# Results for crystals of four elements: mean nearest-neighbour distance and shear modulus

For each of 18 crystals of four elements, we calculated the mean nearest-neighbour distance and shear modulus with SevenNet-0, using SevenNet 0.13.0, and the results are collected in the table below.

| crystal | mean nearest-neighbour distance (Å) | shear modulus (GPa) |
|---|---|---|
| Hf2TiNbSi4 (Pm) | 2.5404 | 61.93 |
| Lu3Si5N9O (Pbcm) | 1.8121 | 101.22 |
| ZrTiNb2Si4 (Pm) | 2.5317 | 57.16 |
| Mn4Co8PbSb3 (Pm-3m) | 2.5808 | 20.72 |
| SrCa3In2Pd4 (P1) | 2.8784 | 14.49 |
| Al2Ga3Sb4As (Imm2) | 2.6376 | 18.47 |
| Hf2TiNbN4 (Cmmm) | 2.1990 | 93.95 |
| Sc4AlGaN6 (P4/mmm) | 2.1343 | 129.40 |
| PtRuSiGe (Pmn2_1) | 2.4449 | 34.11 |
| Ga3InSbAs3 (Amm2) | 2.5353 | 20.07 |
| GeSnSeS3 (Ima2) | 2.4991 | 17.94 |
| Hf4Ni4Si3Pb (P-43m) | 2.5211 | 41.71 |
| HfTi2Ni3Sn3 (Imm2) | 2.5699 | 40.22 |
| BaHf2PbO6 (Pmm2) | 2.1993 | 75.87 |
| TiHg4GeSe8 (C2) | 2.5041 | 9.19 |
| HfTi2Nb3N6 (C2/m) | 2.1373 | 89.94 |
| Ba2TiRuO6 (Fm-3m) | 2.1803 | 72.06 |
| Al3GaSb2As2 (Pm) | 2.5253 | 21.21 |

Of all the crystals in the table, Sc4AlGaN6 has the highest shear modulus, at 129.40 GPa, and TiHg4GeSe8 the lowest shear modulus, at 9.19 GPa. The shear modulus runs against the mean nearest-neighbour distance here. In most pairs of crystals, the one with the larger mean nearest-neighbour distance has the lower shear modulus. One exception is worth pointing out: Hf2TiNbSi4 has a larger mean nearest-neighbour distance than GeSnSeS3 (2.5404 Å against 2.4991 Å), but its shear modulus is higher, 61.93 GPa compared with 17.94 GPa. HfTi2Ni3Sn3 and TiHg4GeSe8 likewise do not follow this pattern. With 2.5699 Å, HfTi2Ni3Sn3 has a larger mean nearest-neighbour distance than TiHg4GeSe8, which has 2.5041 Å, but the shear modulus of HfTi2Ni3Sn3 (40.22 GPa) is higher than that of TiHg4GeSe8 (9.19 GPa). Hf2TiNbSi4 and TiHg4GeSe8 have nearly the same mean nearest-neighbour distance, 2.5404 Å and 2.5041 Å, but clearly different values of shear modulus: 61.93 GPa and 9.19 GPa. Averaged over the 4 crystals that contain nitrogen, the shear modulus is 103.63 GPa. For the remaining crystals the average is 36.08 GPa.